## Debye temperature and shear modulus in a set of crystals that contain carbon

We consider 9 crystals that contain carbon. Their Debye temperature and shear modulus were calculated with UPET at the PET-OMAD-S level and are listed below. Of the quantities listed, only the mean atomic mass is obtained from the formula rather than from the calculations. Calculations such as these say nothing about whether each crystal can be made, and some of the crystals exist only on paper.

| crystal | elastic Debye temperature (K) | mean atomic mass (u) | shear modulus (GPa) |
|---|---|---|---|
| TiNbCN (I-4m2) | 755 | 41.70 | 166.5 |
| TiRuMo2CN (Pmm2) | 540 | 61.14 | 118.1 |
| Ti2Ta3Si2C3 (R3m) | 320 | 73.08 | 46.8 |
| Hf2BC (R-3m) | 446 | 94.95 | 122.0 |
| HfTa5C6 (P-3m1) | 501 | 96.28 | 164.6 |
| Hf3AlC (Cmcm) | 343 | 114.89 | 80.0 |
| Ti3CN2 (C2/c) | 913 | 30.60 | 184.6 |
| Y2C3N6 (C2/m) | 508 | 27.08 | 45.0 |
| ZnCO3 (R-3c) | 570 | 25.08 | 58.1 |

As the mean atomic mass increases, the Debye temperature mostly decreases. Compare TiNbCN with Y2C3N6. The mean atomic mass is higher for TiNbCN (41.70 u, against 27.08 u), while the Debye temperature of TiNbCN is higher (755 K, against 508 K). The Debye temperature ranges from 320 K for Ti2Ta3Si2C3 to 913 K for Ti3CN2. A mean Debye temperature of 679 K is found for the 4 crystals that contain nitrogen, compared with 436 K for the rest.